## Comparing crystals that contain gallium by density, volume per atom and density of states near the Fermi level

The table below lists the density, volume per atom and density of states near the Fermi level of 16 crystals that contain gallium. All values were calculated with PBEsol in GPAW 26.7.0.

| crystal | structure | density (g/cm³) | volume per atom (Å³) | DOS within 0.2 eV of the Fermi level (states/eV per atom) |
|---|---|---|---|---|
| ScTaGa2 | Pmm2 | 8.53 | 17.8 | 0.71 |
| ScNbGa2 | P4/mmm | 6.83 | 16.9 | 0.68 |
| Ga3Co | P4/mmm | 7.62 | 14.6 | 0.50 |
| Al2GaInNi4 | Pmmm | 7.79 | 12.6 | 0.43 |
| TaGa | Cmmm | 12.79 | 16.3 | 0.39 |
| GaAg6Sn | Pmm2 | 10.04 | 17.3 | 0.27 |
| Mg4GaRe | F-43m | 5.47 | 17.9 | 0.94 |
| GaIn3Se4 | Cmmm | 6.47 | 23.4 | 0.39 |
| Mn3Ga | Fm-3m | 8.55 | 11.4 | 1.35 |
| GaCu6Ge | Pmm2 | 8.87 | 12.2 | 0.28 |
| Ga2Hg3Pt3 | Pmm2 | 15.22 | 18.1 | 0.34 |
| GaPt2Bi | Pmmn | 14.27 | 19.5 | 0.40 |
| GaAgRe2 | P4/mmm | 15.47 | 14.8 | 0.83 |
| LaAlGa2S6 | P4/mmm | 3.95 | 20.9 | 0.64 |
| Ta3Ga2 | P4/mbm | 13.85 | 16.4 | 0.32 |
| Nb3V3GaGe | R3 | 7.93 | 15.0 | 1.57 |

The volume per atom ranges from 11.4 Å³ for Mn3Ga to 23.4 Å³ for GaIn3Se4. In this table, the density and the volume per atom show no clear relation to each other. A density in g/cm³ is found by taking the mean atomic mass in u, dividing it by the volume per atom in Å³, and multiplying by 1.6605. For ScTaGa2 the density is 8.53 g/cm³, and for Mn3Ga it is 8.55 g/cm³, which is almost the same. The volume per atom, on the other hand, is 17.8 Å³ for ScTaGa2 and 11.4 Å³ for Mn3Ga.